For 14 crystals of space group R-3m, the volume per atom and bulk modulus were calculated with PET-OMat-S in UPET, and the results are collected in the following table.

```
crystal      volume per atom (Å³)  bulk modulus (GPa)
InPb                       29.983               36.81
CuSbS2                     19.017               72.73
Zr5HfN8                    13.646              195.76
Ti4TaC5                    10.429              257.88
Cu3Rh                      12.565              163.84
Co3PtSnS2                  15.034              100.25
ZrAlC2                     11.510              178.29
CoRuMo4                    16.430              202.89
GaP                        21.072               66.92
GeBi2Te2Se2                28.840               48.94
Co3Pd2Si10                 14.123              135.61
LaSm                       35.449               26.99
Ta2Co9Mo                   11.828              223.34
NiIrSi4                    14.521              157.20
```

Of all entries, the volume per atom of LaSm is the largest, with 35.449 Å³. The volume per atom of Ti4TaC5 is the smallest, with 10.429 Å³. The volume per atom tends to be smaller where the bulk modulus is higher. The tendency does not hold for CoRuMo4 and Cu3Rh. Here CoRuMo4 has the higher bulk modulus (202.89 GPa, against 163.84 GPa for Cu3Rh), but its volume per atom, 16.430 Å³, is larger than the 12.565 Å³ found for Cu3Rh.